The table lists mean nearest-neighbour distance and density for 11 crystals of four elements, calculated with PBE+D3(BJ) in the unnamed code.

| crystal | structure | mean nearest-neighbour distance (Å) | density (g/cm³) |
|---|---|---|---|
| NaTi2HO5 | Cm | 1.714 | 3.238 |
| NbWMo2S8 | Pm | 2.404 | 5.760 |
| HfSi2Te8C | P3m1 | 2.413 | 3.267 |
| Nb2WMoS8 | Pmm2 | 2.418 | 5.535 |
| TaMo2SnS8 | P-6m2 | 2.465 | 5.516 |
| Ga4Te2SeS | P3m1 | 2.495 | 5.064 |
| Nb2W2Te3S5 | Cm | 2.504 | 7.426 |
| ReSnSeS3 | P3m1 | 2.520 | 6.560 |
| CdHgTeS | P3m1 | 2.615 | 6.526 |
| TaNbTe2S2 | P-6m2 | 2.639 | 7.604 |
| ZrHfP2I2 | Pm | 2.680 | 6.175 |

- TaNbTe2S2 shows the highest density here (7.604 g/cm³), while NaTi2HO5 shows the lowest (3.238 g/cm³).
- A higher density mostly goes with a larger mean nearest-neighbour distance.
- This does not hold for NbWMo2S8 and Ga4Te2SeS. Although NbWMo2S8 has the higher density (5.760 g/cm³ against 5.064 g/cm³), its mean nearest-neighbour distance of 2.404 Å is smaller than the 2.495 Å of Ga4Te2SeS.
- Averaged over the 8 crystals that contain sulfur, the density is 6.249 g/cm³. For the rest it is 4.227 g/cm³.
- With almost equal densities of 3.238 g/cm³ and 3.267 g/cm³, NaTi2HO5 and HfSi2Te8C still differ clearly in mean nearest-neighbour distance: 1.714 Å against 2.413 Å.